# Calculated band gaps of crystals that contain tin

Below are 10 crystals that contain tin with their band gaps. The values come from calculations with PBE0@PBE, run in GPAW. Before these calculations, all crystal structures had been relaxed with PBEsol. The mean atomic mass is fixed by the formula. It is not an output of the calculations.

| crystal | structure | band gap (eV) | mean atomic mass (u) |
|---|---|---|---|
| GeSnSeS | Pmc2_1 | 1.67 | 75.59 |
| SiSn | wurtzite | 1.36 | 73.40 |
| ZrSnPb2O6 | P4mm | 4.30 | 72.03 |
| HfSnS4 | Pc | 1.64 | 70.91 |
| Si2Ge3Sn | Imm2 | 1.47 | 65.46 |
| SiSn5C6 | P31m | 2.99 | 57.81 |
| HfSn3O8 | P-4m2 | 3.51 | 55.22 |
| SnO2 | P4_2/nmc | 3.08 | 50.24 |
| HfSiSnO6 | P2 | 6.03 | 46.81 |
| HfSi2Ge2Sn3O16 | C2 | 4.58 | 41.33 |

Of these crystals, HfSiSnO6 has the largest band gap, at 6.03 eV. SiSn has the smallest band gap, at 1.36 eV. A larger band gap goes with a lower mean atomic mass in most cases here.

Not every pair fits. For ZrSnPb2O6 the band gap is 4.30 eV, for SiSn5C6 it is 2.99 eV, so ZrSnPb2O6 has the larger band gap. Its mean atomic mass, 72.03 u, is still higher than that of SiSn5C6, 57.81 u. GeSnSeS and Si2Ge3Sn likewise do not follow the tendency. With 1.67 eV, the band gap of GeSnSeS is larger than the 1.47 eV of Si2Ge3Sn. Its mean atomic mass of 75.59 u is nonetheless higher than 65.46 u. Of these crystals, 5 contain oxygen. Their mean band gap is 4.30 eV, against 1.83 eV for the others.